Mean nearest-neighbour distance, density and density of states near the Fermi level of crystals that contain boron

We calculated the mean nearest-neighbour distance, density and density of states near the Fermi level of 12 crystals that contain boron with rev-vdW-DF2 in VASP. The results are collected in the table below. Only the mean atomic mass does not come from the calculations. It is computed from the formula.

```
crystal          mean nearest-neighbour distance (Å)  mean atomic mass (u)  density (g/cm³)  DOS within 0.2 eV of the Fermi level (states/eV per atom)
AlBP2 (Pmma)                                    1.97                 24.93             2.15                                                       0.03
YAlB2N4 (P-6m2)                                 1.84                 24.19             3.44                                                       0.25
NiBPN (P-6m2)                                   1.82                 28.62             3.47                                                       0.53
ScBN2 (Aem2)                                    1.61                 20.95             3.59                                                       0.05
FeBN2 (P-3m1)                                   1.62                 23.67             4.04                                                       0.41
AlInB2N4 (P3m1)                                 1.74                 27.43             4.94                                                       0.06
GaBSb2N4 (Pmm2)                                 1.76                 47.51             5.46                                                       0.34
ScBSb2 (Pmma)                                   2.42                 74.82             5.70                                                       0.81
GaBSb2 (Aem2)                                   2.38                 81.01             6.18                                                       0.35
FeB (I4_1/amd)                                  1.96                 33.33             6.98                                                       0.73
MoB (Cmcm)                                      2.08                 53.38             8.58                                                       0.46
MoB (I4_1/amd)                                  2.09                 53.38             8.59                                                       0.34
```

The mean nearest-neighbour distance and the mean atomic mass tend to rise together: a larger mean nearest-neighbour distance usually goes with a higher mean atomic mass. AlBP2 and GaBSb2N4 do not follow this tendency. AlBP2 has the larger mean nearest-neighbour distance (1.97 Å against 1.76 Å), but its mean atomic mass is lower (24.93 u against 47.51 u). ScBSb2 has the largest mean nearest-neighbour distance, 2.42 Å. ScBN2 has the smallest, 1.61 Å.